The table lists linear thermal expansion coefficient at 300 K and density of states near the Fermi level for 10 crystals that contain nickel. All values were calculated with PBEsol in VASP 6.6.1.

| crystal | linear thermal expansion at 300 K (×10⁻⁶/K) | DOS within 0.2 eV of the Fermi level (states/eV per atom) |
|---|---|---|
| CoNiSi4 (P4/mmm) | 8.3 | 0.18 |
| Al2NiRu (P4/mmm) | 9.1 | 0.35 |
| Al3Ni5 (Cmmm) | 10.8 | 0.47 |
| NbNiRuSi2 (I-4m2) | 7.7 | 0.55 |
| NiCu2 (Immm) | 12.4 | 0.56 |
| TaInNi2 (Heusler) | 11.7 | 0.57 |
| NiS (rock salt) | 14.2 | 0.66 |
| ZrInNi2 (Heusler) | 11.8 | 0.80 |
| NiRu3 (P-6m2) | 6.8 | 0.95 |
| TaNbNi2 (P4/mmm) | 9.2 | 0.97 |

Sorting the table by linear thermal expansion coefficient at 300 K leaves the density of states near the Fermi level without any clear pattern. For the 3 entries that contain ruthenium, the mean linear thermal expansion coefficient at 300 K comes to 7.9 ×10⁻⁶/K, while the rest come to 11.2 ×10⁻⁶/K. Close in linear thermal expansion coefficient at 300 K, at 9.1 ×10⁻⁶/K and 9.2 ×10⁻⁶/K, the crystals Al2NiRu and TaNbNi2 are far apart in density of states near the Fermi level, at 0.35 states/eV per atom and 0.97 states/eV per atom. The linear thermal expansion coefficient at 300 K is largest for NiS and smallest for NiRu3, at 14.2 ×10⁻⁶/K and 6.8 ×10⁻⁶/K respectively.